This entry holds the band gap, mean nearest-neighbour distance and lattice parameter b of 8 crystals of space group Pm that contain carbon, as calculated with r2SCAN in the unnamed plane-wave code.

| crystal | band gap (eV) | mean nearest-neighbour distance (Å) | b (Å) |
|---|---|---|---|
| Si7GeC8 | 2.4 | 1.887 | 3.0957 |
| Ta2VCN2 | 0.0 | 2.059 | 2.8460 |
| Si4Ge3Sn3PbC5 | 0.0 | 2.079 | 3.5054 |
| Si7SnC8 | 1.8 | 1.893 | 3.1347 |
| Si7PbC8 | 1.2 | 1.896 | 3.1479 |
| ZrHf3Si2C2 | 0.0 | 2.352 | 3.4025 |
| Si3GeSnC3 | 0.0 | 1.978 | 3.2139 |
| Si3CN4 | 1.3 | 1.634 | 2.7784 |

There is a tendency for the mean nearest-neighbour distance to go down as the band gap goes up, with some exceptions. Compare Si7GeC8 and Si3CN4: band gap 2.4 eV and 1.3 eV, mean nearest-neighbour distance 1.887 Å and 1.634 Å. Here the crystal with the larger band gap has the larger mean nearest-neighbour distance, against the trend. The series Si7GeC8 2.4 eV, Si7SnC8 1.8 eV, Si7PbC8 1.2 eV shows the band gap decreasing with each step down the group.